Distance to the site's neighbours, change in volume per atom and density of states near the Fermi level for a set of point defects in crystals that contain zirconium

The following table summarises the distance to the site's neighbours, change in volume per atom and density of states near the Fermi level of 14 point defects in crystals that contain zirconium, each calculated with PBE as implemented in VASP 6.6.1.

```
crystal    crystal structure                                                             defect  mean distance to neighbours (Å)  change in volume (%)  DOS within 0.4 eV of the Fermi level (states/eV per atom)
ZrTi2H3                 Ama2                                         Sn-doped, cell of 24 atoms                            2.990                  -1.9                                                        0.6
ZrAs                P6_3/mmc                                         Sn-doped, cell of 32 atoms                            2.919                   1.2                                                        0.4
ZrAs2                   Pnma                                                           6.25% Ge                            2.871                  -0.2                                                        0.2
ZrTiSi4                 Amm2                                                             20% Sc                            2.798                   0.0                                                        0.3
ZrS                     Pmmn                      25% Hf, +1% biaxial strain in the (100) plane                            2.670                  -1.6                                                        0.6
Zr2Hf2CN3                R3m                                         Se-doped, cell of 32 atoms                            2.544                   4.1                                                        0.3
ZrAlB4                  Pmmm   V-doped, +1% biaxial strain in the (001) plane, cell of 24 atoms                            2.458                  -0.9                                                        0.2
ZrHfC2                  R-3m                                                            12.5% F                            2.441                   0.8                                                        0.2
ZrHf2C2N                P3m1                 5.56% Sn, +2.4% biaxial strain in the (0001) plane                            2.396                   0.0                                                        0.2
Zr4HfN5                 R-3m                                                            6.67% O                            2.379                   0.2                                                        0.3
Zr2HfCN2                I4mm                                         Mo-doped, cell of 30 atoms                            2.329                  -0.8                                                        0.3
ZrHf7C8                 C2/m                                                            12.5% N                            2.327                  -0.8                                                        0.2
ZrN                   I4/mmm  Hf-doped, +3% biaxial strain in the (001) plane, cell of 32 atoms                            2.291                  -0.1                                                        0.3
ZrTa2C3                P-3m1                                                            16.7% B                            2.287                   1.4                                                        0.3
```

We find no clear connection between the change in volume per atom and the distance to the site's neighbours for these crystals. The change in volume per atom ranges from -1.9 % for Sn-doped ZrTi2H3 to 4.1 % for Se-doped Zr2Hf2CN3.